The following table gathers calculated elastic constant C12 and elastic constant C11 for 10 crystals that contain molybdenum. The calculations were performed in the unnamed plane-wave code at the PBEsol level.

```
crystal     structure  C12 (GPa)  C11 (GPa)
NbMoSi           P3m1     111.40      241.8
HfMoSi          P-62m     131.33      321.5
Al5AgWMo       P4/mmm     151.49      247.7
TiNb2Mo3       P4/mmm     154.94      332.9
Nb5WMo4        P4/mmm     155.45      405.2
Nb2Co3Mo         R-3m     157.57      407.8
TiMo2       CdI2 type     162.31      313.1
Ti3Mo3C2N4      P-3m1     175.03      496.5
TaMo2N3         P-62m     190.13      658.1
Ta2MoN3         P-62m     273.95      484.0
```

A higher elastic constant C11 tends to accompany a higher elastic constant C12 in this table. Compare TiNb2Mo3 with TiMo2: the elastic constant C11 is higher for TiNb2Mo3 (332.9 GPa, against 313.1 GPa), whereas the elastic constant C12 is lower (154.94 GPa, against 162.31 GPa). Averaged over the 3 crystals that contain nitrogen, the elastic constant C11 is 546.2 GPa, compared with 324.3 GPa for the others.